In this section I turn to 9 crystals of space group C2. Their density, band gap and mean nearest-neighbour distance, as listed below, come from calculations with PBE that I carried out in CP2K 2026.2.

```
crystal      density (g/cm³)  band gap (eV)  mean nearest-neighbour distance (Å)
Si3SeO8                 2.70            3.6                                 1.65
KCrP2O7                 2.54            2.0                                 1.70
Si3SO8                  2.38            4.1                                 1.61
Lu2Y2S5O                5.20            2.3                                 2.48
Al8CoCu3                4.40            0.0                                 2.47
Si3TeO8                 2.94            3.4                                 1.66
Al3Mo3SiGe2             6.67            0.0                                 2.61
GeTe4C                  4.66            0.2                                 2.36
Al8Ni2PtRu              5.69            0.0                                 2.53
```

I find that mean nearest-neighbour distance and density tend to rise together: where the mean nearest-neighbour distance is larger, the density is usually higher as well. I note an exception in KCrP2O7 and Si3SeO8. Although KCrP2O7 has a larger mean nearest-neighbour distance (1.70 Å) than Si3SeO8 (1.65 Å), its density of 2.54 g/cm³ is lower than the 2.70 g/cm³ found for Si3SeO8.